Below are the effective electron mass and ionisation energy of 12 single layers. All values were calculated with LDA using VASP. Before these calculations, we relaxed all structures with PBEsol.

```
crystal  electron mass (mₑ)  ionisation energy (eV)
BiCl3                   0.7                   7.890
Bi2S3                   0.3                   6.077
In2S3                   0.2                   6.082
AgSbBr4                 0.4                   6.107
In2SeS                  0.2                   6.356
CuSbBr4                 0.3                   5.097
InCl3                   0.7                   8.303
Sb2S3                   0.2                   5.551
NaSbBr4                 0.4                   6.892
SbCl3                   0.7                   7.296
LiSbBr4                 0.4                   6.769
AsCl3                   0.6                   7.429
```

The ionisation energy ranges from 5.097 eV for CuSbBr4 up to 8.303 eV for InCl3. On the whole, the effective electron mass follows the ionisation energy upward, although some crystals may not fit the trend. Compare In2S3 with CuSbBr4. The ionisation energy is higher for In2S3 (6.082 eV against 5.097 eV), but the effective electron mass of In2S3 is smaller (0.2 mₑ against 0.3 mₑ). Averaged over the 4 crystals that contain chlorine, the ionisation energy is 7.729 eV. The other crystals average 6.116 eV.